### A survey of distance to the site's neighbours, gap between filled and empty levels and change in volume per atom in caesium-doped crystals

The table summarizes r2SCAN results from VASP for the distance to the site's neighbours, gap between filled and empty levels and change in volume per atom of 10 caesium-doped crystals.

| crystal | crystal structure | defect | mean distance to neighbours (Å) | gap between filled and empty levels (eV) | change in volume (%) |
|---|---|---|---|---|---|
| KCl | rock salt | Cs-doped, cell of 32 atoms | 3.321 | 5.8 | 2.65 |
| RbScCdN2 | P-4m2 | Cs-doped, cell of 30 atoms | 3.230 | 0.6 | 1.02 |
| KSn2Cl5 | I4/mcm | Cs-doped, cell of 32 atoms | 3.536 | 3.2 | 3.18 |
| RbNaH2 | P4/mmm | Cs-doped, cell of 32 atoms | 2.888 | 2.3 | 2.33 |
| BaB6 | Pm-3m | Cs-doped, cell of 28 atoms | 3.156 | 0.0 | 1.31 |
| BaWO4 | I4_1/a | Cs-doped, cell of 24 atoms | 2.951 | 0.0 | 4.22 |
| K3TaO8 | I-42m | Cs-doped, cell of 24 atoms | 2.894 | 3.8 | 4.68 |
| BaCu2S2 | I4/mmm | Cs-doped, cell of 25 atoms | 3.363 | 0.0 | 2.02 |
| BaCu2O2 | I4_1/amd | Cs-doped, cell of 30 atoms | 3.086 | 0.0 | 2.53 |
| CaClF | P4/nmm | Cs-doped, cell of 24 atoms | 2.838 | 0.0 | 8.53 |

Within this table, the distance to the site's neighbours and the gap between filled and empty levels show no clear relation to each other. On average, the gap between filled and empty levels comes to 4.3 eV for the 3 crystals that contain potassium and to 0.4 eV for the others.